**Refractive index, elastic constant C33, birefringence and effective electron mass of crystals of space group R-3m**

The table lists refractive index, elastic constant C33, birefringence and effective electron mass for 10 crystals of space group R-3m, calculated with PBEsol in VASP 6.6.1.

| crystal | long-wavelength refractive index | C33 (GPa) | birefringence, extraordinary less ordinary index | electron mass (mₑ) |
|---|---|---|---|---|
| Na4TlBrCl4 | 1.75 | 40.8 | -0.0172 | 1.047 |
| RbICl2 | 1.87 | 15.4 | 0.4956 | 0.874 |
| BaZnC2O6 | 1.77 | 92.2 | -0.2325 | 0.638 |
| NaInS2 | 2.45 | 75.4 | -0.3606 | 0.402 |
| Zn2Al3GaO8 | 1.91 | 385.6 | 0.0304 | 0.316 |
| RbYTe2 | 2.61 | 51.0 | -0.4422 | 0.461 |
| CsYF4 | 1.56 | 93.8 | 0.0192 | 0.473 |
| KYS2 | 2.24 | 77.1 | -0.2977 | 0.544 |
| K2SrC2O6 | 1.60 | 53.6 | -0.1630 | 0.677 |
| KICl2 | 1.87 | 12.9 | 0.5263 | 0.917 |

- The elastic constant C33 and the effective electron mass tend to move in opposite directions: a higher elastic constant C33 mostly comes with a smaller effective electron mass.
- BaZnC2O6 does not fit this trend. Its elastic constant C33 is higher than that of RbYTe2 (92.2 GPa against 51.0 GPa), yet its effective electron mass is larger (0.638 mₑ against 0.461 mₑ).
- A further exception: CsYF4 has a higher elastic constant C33 than NaInS2, 93.8 GPa against 75.4 GPa, but its effective electron mass is larger, 0.473 mₑ against 0.402 mₑ.
- Split by whether they contain chlorine, the crystals give mean effective electron mass values of 0.946 mₑ (3 crystals) and 0.502 mₑ (the rest).